**Minimum direct gap and density of crystals that contain phosphorus**

For each of 8 crystals that contain phosphorus, minimum direct gap and density are given. These were obtained with MS0, run in VASP.

\begin{tabular}{lrrr}
\hline
crystal & structure & minimum direct gap (eV) & density (g/cm³) \\
\hline
InB2SbP2 & P3m1 & 0.16 & 4.848 \\
CsZn4AsP2 & P4/mmm & 0.25 & 4.981 \\
B3SbAsP & Imm2 & 1.05 & 5.019 \\
GaB2SbP2 & P3m1 & 1.17 & 4.591 \\
AlB2SbP2 & P3m1 & 1.31 & 3.825 \\
Ga3AsP2 & Imm2 & 1.79 & 4.524 \\
Ga2BP3 & Cmc2\_1 & 2.09 & 3.985 \\
Al3AsP2 & Imm2 & 2.14 & 2.818 \\
\hline
\end{tabular}

A higher density mostly goes with a smaller minimum direct gap here. Compare B3SbAsP (density 5.019 g/cm³, minimum direct gap 1.05 eV) with InB2SbP2 (density 4.848 g/cm³, minimum direct gap 0.16 eV). B3SbAsP has the higher density, yet the larger minimum direct gap. For CsZn4AsP2 and B3SbAsP, the density is nearly identical (4.981 g/cm³, 5.019 g/cm³), while the minimum direct gap is clearly different (0.25 eV, 1.05 eV).